**Computed volume per atom and density for crystals of three elements**

The volume per atom and density of the 12 crystals of three elements in the following table are calculated values, obtained with r2SCAN as implemented in VASP 6.6.1. Unlike the other columns, the mean atomic mass is derived from the formula rather than calculated.

| crystal | structure | mean atomic mass (u) | volume per atom (Å³) | density (g/cm³) |
|---|---|---|---|---|
| CdCu2I4 | I-42m | 107 | 33.26 | 5.33 |
| Si3GeSn2 | Cm | 66 | 24.82 | 4.40 |
| LaZn3Pb2 | P6/mmm | 125 | 24.02 | 8.63 |
| Sr3CaSi8 | C222 | 44 | 22.27 | 3.28 |
| ZrRuSb | P31m | 105 | 19.17 | 9.07 |
| Ta4NbMo | C2/m | 152 | 17.65 | 14.31 |
| Si8Ge5C3 | Pm | 39 | 17.25 | 3.75 |
| TaRuSi | Ima2 | 103 | 14.56 | 11.79 |
| TiCdN2 | I-42d | 47 | 13.95 | 5.60 |
| TaCrN2 | P3m1 | 65 | 11.90 | 9.10 |
| MoSiC2 | P6_3mc | 37 | 11.64 | 5.28 |
| LiAlC | half-Heusler | 15 | 9.79 | 2.60 |

At one end of the range stands Ta4NbMo, whose density of 14.31 g/cm³ is the highest in the table, and at the other end LiAlC, with 2.60 g/cm³. There is a general tendency for the mean atomic mass to be higher in crystals whose density is higher. TaCrN2 and CdCu2I4 go against this: TaCrN2 has the higher density of the two (9.10 g/cm³ against 5.33 g/cm³), yet its mean atomic mass is lower (65 u against 107 u). Because density is mean atomic mass divided by volume per atom, the heavier atoms of CdCu2I4 are more than offset by its larger volume per atom, 33.26 Å³ against 11.90 Å³ for TaCrN2, making CdCu2I4 the less dense of the two. A further exception concerns TaRuSi and LaZn3Pb2: TaRuSi has the higher density of the two, 11.79 g/cm³ against 8.63 g/cm³, yet its mean atomic mass is lower than that of LaZn3Pb2, with 103 u compared with 125 u. Density is the mean atomic mass over the volume per atom, so LaZn3Pb2 can be less dense than TaRuSi while having heavier atoms only if they take up more room. They do, at 24.02 Å³ per atom against 14.56 Å³. Similar densities, 5.33 g/cm³ for CdCu2I4 and 5.28 g/cm³ for MoSiC2, go here with distinctly different mean atomic masses, 107 u and 37 u. The 3 crystals that contain tantalum have a mean density of 11.73 g/cm³, while the remaining ones average 5.33 g/cm³.